Computed values of surface energy and net spin moment per atom for films that contain copper

The table below lists the surface energy and net spin moment per atom of 6 films that contain copper. All values were calculated with PBE using CP2K 2026.2.

| crystal | crystal structure | film | surface energy (J/m²) | net moment per atom (μB) |
|---|---|---|---|---|
| MnCuSe2(11-20) | R-3m | 3.7 Å | 0.25 | 1.0 |
| CrCuS2(11-20) | R3m | 5.3 Å | 0.62 | 0.8 |
| Li2CuO2(010) | Immm | 7.4 Å | 0.64 | 0.2 |
| CoCu(100) | C2/m | 4.1 Å | 1.55 | 0.9 |
| NiCu(110) | CsCl type | 4.0 Å | 1.66 | 0.3 |
| Fe2CoCu(110) | Pmmm | 6.2 Å | 1.99 | 1.8 |

Of all entries, the net spin moment per atom of Fe2CoCu(110) is the largest, with 1.8 μB. The net spin moment per atom of Li2CuO2(010) is the smallest, with 0.2 μB. The surface energy and the net spin moment per atom do not appear to be related in any clear way for the crystals listed here.